**Calculated distance to the site's neighbours and change in volume per atom for point defects in crystals that contain cobalt**

This page collects the distance to the site's neighbours and change in volume per atom of 10 point defects in crystals that contain cobalt, as calculated with EAM in LAMMPS 22 Jul 2025.

```
crystal	crystal structure	defect	mean distance to neighbours (Å)	change in volume (%)
CoNiPdPt	Pmmm	25% Al	2.68	2.29
CoNiPd	P3m1	25% Ag	2.66	4.34
CoNiPd2	P4/mmm	25% Cu	2.66	0.27
CoCuPt2	Pmmm	12.5% Pd	2.64	0.18
Co2Cu4Pt	R3m	6.25% Ag, −3.6% biaxial strain in the (0001) plane	2.56	1.27
Fe7Co	Im-3m	Au-doped, cell of 32 atoms	2.52	0.94
CoCu	NiAs type	Fe-doped, cell of 36 atoms	2.52	0.01
Co	fcc	3.7% Ni	2.51	-0.11
Co3Cu	P-6m2	3.7% Ni	2.51	-0.03
Fe3Co	R-3m	20% Ni	2.47	0.19
```

On the whole, crystals with a larger change in volume per atom also have a larger distance to the site's neighbours, though the trend is not strict. Comparing Au-doped Fe7Co and CoCuPt2 with 12.5% Pd shows an exception. The change in volume per atom is larger for Au-doped Fe7Co (0.94 %) than for CoCuPt2 with 12.5% Pd (0.18 %). The distance to the site's neighbours, however, is smaller for Au-doped Fe7Co (2.52 Å) than for CoCuPt2 with 12.5% Pd (2.64 Å). In this set, Co with 3.7% Ni has the smallest change in volume per atom, at -0.11 %, and CoNiPd with 25% Ag the largest change in volume per atom, at 4.34 %.